### Crystals of three elements: volume per atom and density

Calculations with GFN1-xTB in tblite 0.8.0 gave the volume per atom and density shown here. The table contains 13 crystals of three elements. The mean atomic mass follows directly from the formula of each crystal.

| crystal | volume per atom (Å³) | density (g/cm³) | mean atomic mass (u) |
|---|---|---|---|
| CdPb3Se4 (R-3m) | 25.71 | 8.478 | 131 |
| TaW3S8 (Cm) | 16.59 | 8.249 | 82 |
| Nb5Se2S2 (C2/m) | 17.60 | 7.197 | 76 |
| ZrTi4N5 (I4/m) | 9.33 | 6.280 | 35 |
| In3BAs4 (R3m) | 23.93 | 5.680 | 82 |
| Ti2CN (Cm) | 9.52 | 5.309 | 30 |
| Ti2CN (Cmmm) | 9.53 | 5.301 | 30 |
| SiSnC8 (P1) | 7.89 | 5.110 | 24 |
| Si3Ge12Sn (Pm) | 24.30 | 4.590 | 67 |
| Si3Ge2Sn (Imm2) | 24.23 | 3.978 | 58 |
| AlGa2P3 (P3m1) | 22.11 | 3.246 | 43 |
| Al3InP4 (P-43m) | 22.64 | 2.931 | 40 |
| Al4GaP5 (Cm) | 21.62 | 2.554 | 33 |

The volume per atom ranges from 7.89 Å³ for SiSnC8 to 25.71 Å³ for CdPb3Se4. In most cases, the crystal with the higher mean atomic mass also has the larger volume per atom. Some pairs break this pattern. Against the trend, the volume per atom of TaW3S8 is smaller than that of Al3InP4, at 16.59 Å³ against 22.64 Å³. This holds although the mean atomic mass of TaW3S8 is higher, at 82 u against 40 u. Nb5Se2S2 and Si3Ge2Sn form one more exception. With 76 u, Nb5Se2S2 has a higher mean atomic mass than Si3Ge2Sn with 58 u. Even so, Nb5Se2S2 has a smaller volume per atom, at 17.60 Å³ against 24.23 Å³. Split the table by whether the crystals contain carbon. The 3 that do have a mean volume per atom of 8.98 Å³. The others average 20.81 Å³.